Calculated density and lattice parameter a for crystals with the half-Heusler structure

We calculated the density and lattice parameter a of 10 crystals with the half-Heusler structure. The method was PET-MAD-S 1.6. The program was UPET. The results are collected in the table below. The mean atomic mass is not a calculated result. It follows directly from the chemical formula.

| crystal | mean atomic mass (u) | density (g/cm³) | a (Å) |
|---|---|---|---|
| MgCuSn | 69 | 5.8 | 6.18 |
| MgAuSn | 113 | 8.4 | 6.44 |
| LiMgHg | 77 | 6.1 | 6.30 |
| LiAlSi | 21 | 2.0 | 5.92 |
| AlInPt | 112 | 9.5 | 6.18 |
| CaAuBi | 149 | 8.9 | 6.93 |
| LuAuSn | 164 | 11.4 | 6.58 |
| LiAuSb | 109 | 8.4 | 6.37 |
| ZnCuAs | 68 | 6.8 | 5.83 |
| BaICl | 100 | 4.1 | 7.89 |

Now compare the lattice parameter a with the mean atomic mass. Crystals with a larger lattice parameter a mostly have a higher mean atomic mass as well. This is a tendency, not a strict rule. Take BaICl and MgAuSn as a counterexample. Their lattice parameter a values are 7.89 Å and 6.44 Å. Their mean atomic mass values are 100 u and 113 u. So BaICl has the larger lattice parameter a, but its mean atomic mass is lower.